### The maximum shift of a host atom, outward shift of the neighbours and defect formation energy of point defects in crystals that contain titanium

The table below gives the maximum shift of a host atom, outward shift of the neighbours and defect formation energy of 8 point defects in crystals that contain titanium. All values come from PET-MAD-S 1.6 calculations carried out in UPET.

```
crystal     crystal structure                                             defect  max. shift of a host atom (Å)  mean outward shift of neighbours (Å)  defect formation energy (eV)
HfTiIr2Si4                 Pm                       Hf vacancy, cell of 31 atoms                          0.784                                  -0.2                           1.4
Ti2SnBrN3              P4/mmm          N vacancy (5-fold site), cell of 27 atoms                          0.707                                   0.0                           2.9
ZrTi3Si3Ge                 Pm         Si vacancy (site 2 of 3), cell of 31 atoms                          0.146                                   0.0                           2.3
Hf2TiN3                 P-3m1         Hf vacancy (site 1 of 2), cell of 47 atoms                          0.101                                   0.1                           2.0
Ti3TaSi4                 Pmmm  Ta-on-Ti antisite (site 2 of 3), cell of 32 atoms                          0.076                                   0.0                           0.7
Ti2AlCu                  Pmmm                Ti-on-Cu antisite, cell of 32 atoms                          0.063                                   0.0                           0.6
Zr2HfTiN4                 R3m                Zr-on-Ti antisite, cell of 32 atoms                          0.059                                   0.1                           0.0
TiNbCN                   C2/m                  N-on-C antisite, cell of 32 atoms                          0.048                                   0.0                          -1.3
```

For the defect formation energy, the N vacancy in Ti2SnBrN3 marks the upper end of the table at 2.9 eV, and the N-on-C antisite in TiNbCN marks the lower end at -1.3 eV. On the whole, the defect formation energy grows with the maximum shift of a host atom, although the trend admits exceptions. The Hf vacancy in HfTiIr2Si4 and the Si vacancy in ZrTi3Si3Ge depart from the trend. With a maximum shift of a host atom of 0.784 Å, the Hf vacancy in HfTiIr2Si4 exceeds the Si vacancy in ZrTi3Si3Ge (0.146 Å), yet the defect formation energy of the Hf vacancy in HfTiIr2Si4, 1.4 eV, is lower than that of the Si vacancy in ZrTi3Si3Ge, 2.3 eV. Each defect is neutral, and its energy counts atoms as exchanged with the pure elements.